**Calculated Fermi velocity and density of states at the Fermi level for crystals of three elements**

We calculated Fermi velocity and density of states at the Fermi level for 7 crystals of three elements with r2SCAN in VASP 6.6.1, and the results are collected in the table below. The geometries were taken as relaxed with LDA, a different method from the one used for these results.

| crystal | mean Fermi velocity (×10⁵ m/s) | DOS at the Fermi level (states/eV per atom) |
|---|---|---|
| ZrNbN2 (P3m1) | 2.818 | 0.747 |
| HfNbN2 (P3m1) | 2.731 | 0.697 |
| TiNbN2 (P3m1) | 3.088 | 0.671 |
| ZnPtGe2 (P-3m1) | 8.546 | 0.392 |
| ZnPtSb2 (P-3m1) | 6.199 | 0.379 |
| ZnPtSn2 (P-3m1) | 10.280 | 0.340 |
| Ga2NiRu (P4/mmm) | 5.959 | 0.308 |

In most cases a higher density of states at the Fermi level goes along with a lower Fermi velocity. ZnPtGe2 and Ga2NiRu are a case where it does not hold. ZnPtGe2 has 0.392 states/eV per atom for density of states at the Fermi level and Ga2NiRu has 0.308 states/eV per atom, yet the Fermi velocity of ZnPtGe2 is higher, at 8.546 ×10⁵ m/s against 5.959 ×10⁵ m/s.